## Computed change in volume per atom, maximum atomic spin moment and maximum gap near the Fermi level across point defects in crystals that contain copper

This table holds calculated change in volume per atom, maximum atomic spin moment and maximum gap near the Fermi level for 15 point defects in crystals that contain copper. The method was r2SCAN+rVV10, and the program was the unnamed code.

| crystal | crystal structure | defect | change in volume (%) | max. spin moment of an atom (μB) | max. gap near the Fermi level (eV) |
|---|---|---|---|---|---|
| Cu2ZnSnS4 | I-4 | Mn-doped, cell of 32 atoms | 0.578 | 4.2 | 0.434 |
| CuInS2 | I-42d | Fe-doped, cell of 32 atoms | -1.840 | 3.6 | 0.271 |
| Cu2SiS3 | Cc | Fe-doped, cell of 36 atoms | 0.564 | 3.4 | 0.430 |
| FeCu2SnS4 | Fmm2 | Ag-doped, cell of 32 atoms | 1.808 | 3.2 | 0.511 |
| AlCuO2 | P6_3/mmc | Fe-doped, cell of 32 atoms | 0.173 | 2.8 | 0.504 |
| GaCuSe2 | I-42d | Ru-doped, cell of 40 atoms | 0.804 | 1.9 | 0.373 |
| GaCuTe2 | I-42d | Co-doped, +1.6% biaxial strain in the (001) plane, cell of 32 atoms | -0.082 | 1.9 | 0.326 |
| CuHClF | R3m | Co-doped, −1% biaxial strain in the (0001) plane, cell of 32 atoms | -1.573 | 1.8 | 0.757 |
| Cu2ZnSnSe4 | I-4 | Mo-doped, cell of 32 atoms | -1.240 | 1.5 | 0.312 |
| CuPN2 | I-42d | Ni-doped, cell of 64 atoms | -0.073 | 0.9 | 1.277 |
| CuSiO3 | Pmma | Sn-doped, cell of 30 atoms | 1.990 | 0.7 | 1.168 |
| GaCuO2 | Pna2_1 | Pb-doped, cell of 32 atoms | 3.760 | 0.3 | 0.653 |
| YCuO2 | R-3m | Cd-doped, cell of 28 atoms | 0.991 | 0.1 | 1.386 |
| Zn2AlCuTe4 | I-42m | Pb-doped, cell of 40 atoms | 2.055 | 0.1 | 1.042 |
| Ba2CuO2F | R-3m | Mg-doped, cell of 42 atoms | 0.904 | 0.0 | 1.516 |

A larger maximum gap near the Fermi level usually goes with a smaller maximum atomic spin moment in this table. Not all pairs follow the trend. Ag-doped FeCu2SnS4 has a larger maximum gap near the Fermi level than Mo-doped Cu2ZnSnSe4 (0.511 eV vs. 0.312 eV). Its maximum atomic spin moment is larger, though: 3.2 μB vs. 1.5 μB. Mean maximum atomic spin moment: 3.6 μB for the 4 crystals that contain sulfur, 1.1 μB for the others. The maximum atomic spin moment spans from 0.0 μB for Mg-doped Ba2CuO2F to 4.2 μB for Mn-doped Cu2ZnSnS4.